Degree of spin polarisation near the Fermi level, net spin moment per atom and density of states near the Fermi level in crystals of space group R-3m

The degree of spin polarisation near the Fermi level, net spin moment per atom and density of states near the Fermi level of 10 crystals of space group R-3m were calculated with PBE, using CP2K, and are collected in the table. Geometries were taken from a prior relaxation with PBEsol.

| crystal | degree of spin polarisation (%) | net moment per atom (μB) | DOS within 0.2 eV of the Fermi level (states/eV per atom) |
|---|---|---|---|
| Fe3Pt | 56 | 2.1 | 0.78 |
| FeCo | 58 | 2.1 | 0.97 |
| FeNi | 59 | 1.6 | 0.83 |
| FePd | 66 | 1.6 | 0.84 |
| FePt | 51 | 1.6 | 0.74 |
| Fe2Co4AgSi | 13 | 1.2 | 0.50 |
| CoPd | 73 | 1.1 | 1.05 |
| AlCo | 49 | 0.4 | 0.87 |
| InCo3BiS2 | 52 | 0.1 | 0.38 |
| Co3Ge2S2 | 34 | 0.1 | 0.52 |

For the majority of entries, a higher degree of spin polarisation near the Fermi level is accompanied by a higher density of states near the Fermi level. The tendency does not hold for Fe3Pt relative to AlCo: with 56 % against 49 %, Fe3Pt has the higher degree of spin polarisation near the Fermi level, but its density of states near the Fermi level of 0.78 states/eV per atom is lower than that of AlCo, 0.87 states/eV per atom.

FePd and FeCo do not follow the tendency either. The degree of spin polarisation near the Fermi level of FePd (66 %) is higher than that of FeCo (58 %), and the density of states near the Fermi level of FePd (0.84 states/eV per atom) is nevertheless lower than that of FeCo (0.97 states/eV per atom). CoPd has the highest density of states near the Fermi level in the table (1.05 states/eV per atom), and InCo3BiS2 the lowest density of states near the Fermi level (0.38 states/eV per atom). Along FeNi 0.83 states/eV per atom, FePd 0.84 states/eV per atom, FePt 0.74 states/eV per atom, where one element descends its group in the periodic table, the density of states near the Fermi level shows no uniform direction. FePt and InCo3BiS2 have nearly the same degree of spin polarisation near the Fermi level (51 % and 52 %), but their density of states near the Fermi level differs clearly: 0.74 states/eV per atom against 0.38 states/eV per atom.